This table contains calculated values of density and volume per atom for 15 crystals that contain zirconium. The calculations used SCAN and were carried out in VASP 6.6.1. Mean atomic masses are obtained from the formulas, not from the calculations.

| crystal | structure | density (g/cm³) | mean atomic mass (u) | volume per atom (Å³) |
|---|---|---|---|---|
| ZrSeS | Imma | 4.5 | 67 | 25.049 |
| ZrTiSi4 | F222 | 4.5 | 42 | 15.306 |
| ZrSi2N4 | spinel | 4.8 | 29 | 9.972 |
| ZrSi4GeN8 | F-43m | 4.9 | 28 | 9.405 |
| ZrSO | P2_13 | 5.0 | 46 | 15.569 |
| SrZrAl2O6 | R32 | 5.4 | 33 | 10.171 |
| ZrV2 | cubic Laves | 6.6 | 64 | 16.281 |
| ZrCo6SiGe5 | P6mm | 8.5 | 64 | 12.596 |
| ZrRh | CsCl type | 9.2 | 97 | 17.432 |
| Zr3Al2W3C4 | P3m1 | 9.4 | 77 | 13.596 |
| ZrPtGe2 | Pmn2_1 | 10.2 | 108 | 17.533 |
| ZrHfN2 | P4/mmm | 10.6 | 74 | 11.680 |
| Zr3Hf2TaN6 | P3m1 | 10.8 | 75 | 11.511 |
| ZrHf3N4 | P4/mmm | 12.3 | 85 | 11.507 |
| ZrOs | CsCl type | 13.5 | 141 | 17.288 |

For the subset of 3 crystals that contain hafnium, the average density is 11.2 g/cm³. The complementary subset averages 7.2 g/cm³. In general, where the mean atomic mass is higher, the density is higher too. Compare ZrSeS (mean atomic mass 67 u, density 4.5 g/cm³) with SrZrAl2O6 (mean atomic mass 33 u, density 5.4 g/cm³). Here the crystal with the higher mean atomic mass has the lower density. Density is mean atomic mass divided by volume per atom. For ZrSeS the volume per atom is 25.049 Å³, for SrZrAl2O6 it is 10.171 Å³. The larger volume makes ZrSeS the less dense of the two, even with its heavier atoms. The comparison of ZrRh with ZrHfN2 gives a further deviation. Although the mean atomic mass of ZrRh is higher (97 u against 74 u), the density of ZrRh is lower (9.2 g/cm³ against 10.6 g/cm³). ZrRh is less dense than ZrHfN2 although its atoms are heavier. The reason is the larger volume per atom of ZrRh: 17.432 Å³ against 11.680 Å³. Since density is mean atomic mass divided by volume per atom, the larger volume more than offsets the higher mass.